This table holds calculated volume per atom and density for 14 crystals that contain silver, obtained with PBE in VASP.

```
crystal       structure  volume per atom (Å³)  density (g/cm³)
Cu3AgAu2Sn2        Amm2                 17.36             11.1
Cu7Ag2Sn2Bi        P3m1                 16.38              9.4
Cu3Ag3Sn2          Amm2                 17.20              9.1
Ag8SbAs3           Amm2                 19.78              8.5
Hf2Ag2O5         P4/mmm                 14.67              8.2
Ce2InCoAg        Pmc2_1                 22.82              8.2
Y2AlAg5            R-3m                 20.39              7.6
LuFeAg2O4          C2/m                 14.24              7.4
InAgSeO      I2_12_12_1                 21.73              6.1
AgTcO4           I4_1/a                 14.51              5.1
CsAgO            I4/mmm                 28.51              5.0
Na7AgB4O10           P1                 12.02              3.0
K2InAgCl6         Fm-3m                 28.83              3.0
K4InAgH8           Cmmm                 20.72              2.2
```

Of all entries, the volume per atom was largest for K2InAgCl6 (28.83 Å³) and smallest for Na7AgB4O10 (12.02 Å³). No clear relation between volume per atom and density showed up in this table.

Density is the mean atomic mass divided by the volume per atom. With mass in u and volume in Å³, multiplying by 1.6605 gives g/cm³. Taken as a group, the 4 crystals that contain indium averaged 23.52 Å³ in volume per atom, the remaining ones 17.51 Å³.